The following table contains the gap between filled and empty levels and maximum shift of a host atom of 6 zinc interstitials. All values are calculated, using PBE in GPAW.

```
crystal  crystal structure                                                                        defect  gap between filled and empty levels (eV)  max. shift of a host atom (Å)
ZnCdO2                P3m1                                             Zn interstitial, cell of 37 atoms                                     0.000                          0.271
Zn3SeS2                 Cm  Zn interstitial, +1.2% biaxial strain in the (11-20) plane, cell of 25 atoms                                     0.047                          0.213
ZnTe           zinc blende                                             Zn interstitial, cell of 33 atoms                                     0.347                          0.088
Zn2SeS                 R3m                                             Zn interstitial, cell of 29 atoms                                     0.710                          0.161
ZnS                 P6_3mc                                             Zn interstitial, cell of 37 atoms                                     0.735                          0.139
MgZnO2              Pmn2_1                                             Zn interstitial, cell of 33 atoms                                     1.373                          1.073
```

The Zn interstitial in MgZnO2 shows the largest gap between filled and empty levels, 1.373 eV, whereas the Zn interstitial in ZnCdO2 shows the smallest, 0.000 eV. Within this set, the maximum shift of a host atom shows no evident dependence on the gap between filled and empty levels.